Table contents: change in volume per atom and distance to the site's neighbours of 11 point defects in crystals that contain boron, from PET-OMAD-S calculations performed with UPET 0.3.1.

<table>
<tr><th>crystal</th><th>crystal structure</th><th>defect</th><th>change in volume (%)</th><th>mean distance to neighbours (Å)</th></tr>
<tr><td>BaB6</td><td>Pm-3m</td><td>La-doped, cell of 28 atoms</td><td>-2.321</td><td>3.1002</td></tr>
<tr><td>VB2</td><td>P6/mmm</td><td>Ta-doped, cell of 24 atoms</td><td>2.493</td><td>2.3306</td></tr>
<tr><td>AlAg2BS4</td><td>I-4</td><td>Ga-doped, cell of 40 atoms</td><td>2.692</td><td>2.2617</td></tr>
<tr><td>TlBAsP</td><td>R3m</td><td>14.3% Ge</td><td>-0.968</td><td>2.2019</td></tr>
<tr><td>LaRh3B</td><td>Pm-3m</td><td>25% O</td><td>0.767</td><td>2.1780</td></tr>
<tr><td>RuB2</td><td>Pmmn</td><td>P-doped, cell of 24 atoms</td><td>3.584</td><td>2.0402</td></tr>
<tr><td>AlBP2</td><td>C2/m</td><td>6.25% Ge</td><td>0.245</td><td>2.0296</td></tr>
<tr><td>B3AsN2</td><td>P3m1</td><td>Se-doped, cell of 24 atoms</td><td>0.590</td><td>1.9704</td></tr>
<tr><td>LiBC</td><td>P6_3/mmc</td><td>Zn-doped, cell of 54 atoms</td><td>3.158</td><td>1.8462</td></tr>
<tr><td>B6As</td><td>R-3m</td><td>C-doped, cell of 28 atoms</td><td>-1.205</td><td>1.7684</td></tr>
<tr><td>Al2B3N5</td><td>Cm</td><td>20% C</td><td>1.857</td><td>1.5620</td></tr>
</table>

Change in volume per atom and distance to the site's neighbours show no systematic correlation here. Among the listed crystals, change in volume per atom is largest for P-doped RuB2 (3.584 %) and smallest for La-doped BaB6 (-2.321 %).